For 16 crystals that contain oxygen we calculated the density, maximum zone-centre phonon frequency without LO shift, minimum optical phonon frequency and volume per atom with PBE+D3(BJ), running VASP, and the results are summarised below.

```
crystal	structure	density (g/cm³)	max. phonon at Γ, no LO shift (cm⁻¹)	min. optical phonon at Γ (cm⁻¹)	volume per atom (Å³)
CaH2O2	P-3m1	2.32	3719.6	250	10.607
NbO2	R-3m	5.88	543.2	197	11.754
WMoO4	Cm	8.29	709.6	191	11.472
CuSnO2	I4mm	5.67	493.1	159	15.689
YScO3	P3m1	4.91	552.1	155	12.294
SnO	P4/nmm	6.40	451.4	111	17.476
MgCdH4O4	C2/m	3.79	3728.0	109	8.959
V2O5	P2_1/m	3.72	1083.8	90	11.586
CrO3	Ama2	2.85	1049.6	74	14.572
NbIBrO	C2	5.33	457.4	62	24.584
ZnCdO2	P3m1	6.10	528.5	60	14.273
YBiS2O	P4/nmm	5.96	516.1	31	21.048
Ag2SO4	Fddd	5.35	1019.9	21	13.814
ZnO	P4/nmm	5.04	558.5	-201	13.403
CaTiCl2O2	Pmm2	2.88	563.2	-211	18.343
AlHO2	Pnnm	3.58	1596.9	-402	6.965
```

The density generally runs against the maximum zone-centre phonon frequency without LO shift: where one is higher, the other is usually lower. One exception is WMoO4, whose maximum zone-centre phonon frequency without LO shift of 709.6 cm⁻¹ is higher than the 457.4 cm⁻¹ of NbIBrO, whilst its density, 8.29 g/cm³, is higher than 5.33 g/cm³.

Negative entries in the phonon table are imaginary frequencies. They show that the structure is not stable as it stands.